Crystals that contain oxygen: mean nearest-neighbour distance and density

Below are mean nearest-neighbour distance and density of 13 crystals that contain oxygen. The values come from PET-MAD-S 1.6 calculations run in UPET 0.3.1. The mass column is derived from the formula alone.

| crystal | mean nearest-neighbour distance (Å) | mean atomic mass (u) | density (g/cm³) |
|---|---|---|---|
| K2Al2Sb2O7 (P-3m1) | 1.957 | 38 | 3.656 |
| AlGa3O6 (Cm) | 1.830 | 33 | 5.373 |
| AlCuO2 (P6_3/mmc) | 1.869 | 31 | 5.125 |
| MgZn3O4 (Pmc2_1) | 1.968 | 36 | 5.000 |
| Cu2WSnO6 (R-3) | 1.960 | 53 | 7.973 |
| TaO2 (rutile) | 2.000 | 71 | 10.098 |
| PbCO3 (Pnma) | 1.549 | 53 | 6.542 |
| La4Zr3O12 (R-3) | 2.147 | 54 | 6.498 |
| NaMoO3F (P2_1/m) | 1.911 | 31 | 3.834 |
| In2O3 (R-3c) | 2.129 | 56 | 7.239 |
| Ba2NbBiO6 (Pmm2) | 2.128 | 67 | 6.374 |
| LaCuSeO (P4/nmm) | 2.440 | 74 | 6.815 |
| TaGaO4 (I4_1/amd) | 1.839 | 52 | 7.882 |

- Density is highest for TaO2, at 10.098 g/cm³, and lowest for K2Al2Sb2O7, at 3.656 g/cm³.
- A higher mean atomic mass generally goes with a higher density, though not in every case.
- Ba2NbBiO6 and TaGaO4 break the pattern. Mean atomic mass: 67 u for Ba2NbBiO6, 52 u for TaGaO4. Density: 6.374 g/cm³ for Ba2NbBiO6, 7.882 g/cm³ for TaGaO4, so the density of Ba2NbBiO6 is lower.
- The lower density of Ba2NbBiO6 comes from more room per atom, not lighter atoms. Volume per atom is 17.5 Å³ for Ba2NbBiO6 and 11.0 Å³ for TaGaO4. Since density is mean atomic mass divided by volume per atom, this outweighs the heavier atoms of Ba2NbBiO6.
- Comparing K2Al2Sb2O7 with AlCuO2 gives a further exception. With 38 u, the mean atomic mass of K2Al2Sb2O7 is higher than the 31 u of AlCuO2, but the density of K2Al2Sb2O7 is lower: 3.656 g/cm³ versus 5.125 g/cm³.
- Despite heavier atoms, K2Al2Sb2O7 is less dense than AlCuO2. Its atoms take up more room, 17.0 Å³ per atom against 9.9 Å³. With density equal to mean atomic mass over volume per atom, that explains the difference.
- Averaged over the 3 crystals that contain aluminium, density is 4.718 g/cm³. Over the remaining crystals it is 6.825 g/cm³.